# Computed Young's modulus, elastic constant C44, maximum zone-centre phonon frequency without LO shift and density in crystals of space group P4mm

This table holds the Young's modulus, elastic constant C44, maximum zone-centre phonon frequency without LO shift and density of 13 crystals of space group P4mm. All values were computed in MACE at the MACE-MPA-0 level.

```
crystal       Young's modulus (GPa)  C44 (GPa)  max. phonon at Γ, no LO shift (cm⁻¹)  density (g/cm³)
MnFeNi3Pd3                   193.69     105.90                                238.46             9.48
Ti2CuPt                      163.85      92.33                                278.48             9.74
TiTaNbRu9                    247.94     118.20                                196.58            11.52
Zr2HfVN4                     302.49      91.41                                592.64             8.48
LiZnFe2As2                    95.86      27.78                                386.53             6.40
Mn2AlGaGe2                   133.52      49.13                                286.41             6.56
Fe2Co3Ni3                    209.83     119.02                                246.77             8.57
Ga2Fe3Co3Ir2                 232.90     118.74                                254.00            11.34
Li4Fe4BiAs3                   65.11      22.99                                382.05             6.11
Al3NiRhRu                    262.54     107.30                                344.76             7.27
TiFeNiRe                     126.66      84.88                                222.53            11.07
HfTaNbRu3                    122.23      34.21                                177.22            12.72
Ti3Ta2CuPt4                  198.60     100.18                                266.61            14.32
```

On the whole, the maximum zone-centre phonon frequency without LO shift falls as the density rises: where the density is higher, the maximum zone-centre phonon frequency without LO shift tends to be lower. Compare Ti3Ta2CuPt4 and TiFeNiRe: the density is 14.32 g/cm³ for Ti3Ta2CuPt4 and 11.07 g/cm³ for TiFeNiRe, while the maximum zone-centre phonon frequency without LO shift is 266.61 cm⁻¹ and 222.53 cm⁻¹. So here the higher density goes with the higher maximum zone-centre phonon frequency without LO shift.